Below are 12 crystals that contain lithium. For each, the table gives Fermi velocity, band gap and transverse speed of sound, calculated with PBEsol in CP2K.

```
crystal,structure,mean Fermi velocity (×10⁵ m/s),band gap (eV),transverse speed of sound (km/s)
LiCo2Sn,Heusler,2.79,0.0,2.8
LiPd2Si,Heusler,7.44,0.0,2.4
LiCrRu2,Heusler,3.58,0.0,3.1
LiHg,CsCl type,12.32,0.0,1.5
LiRu2W,Heusler,4.00,0.0,2.8
LiHf2,I4/mmm,4.17,0.0,1.8
LiBi,P4/mmm,13.44,0.0,1.4
LiSb,P4/mmm,13.10,0.0,1.5
LiSc,CsCl type,2.50,0.0,3.1
LiPb,P4/mmm,13.65,0.0,1.3
Li2TiAl,Heusler,3.44,0.0,4.3
LiInTeO,Pmm2,4.83,0.0,1.4
```

The highest transverse speed of sound belongs to Li2TiAl (4.3 km/s). The lowest transverse speed of sound belongs to LiPb (1.3 km/s). Look at Fermi velocity and transverse speed of sound side by side. A higher Fermi velocity usually comes with a lower transverse speed of sound. Take LiCrRu2 and LiCo2Sn. LiCrRu2 has the higher Fermi velocity, 3.58 ×10⁵ m/s against 2.79 ×10⁵ m/s. But its transverse speed of sound is higher, 3.1 km/s against 2.8 km/s.

A known pattern: band gaps from PBEsol are usually smaller than in measurements.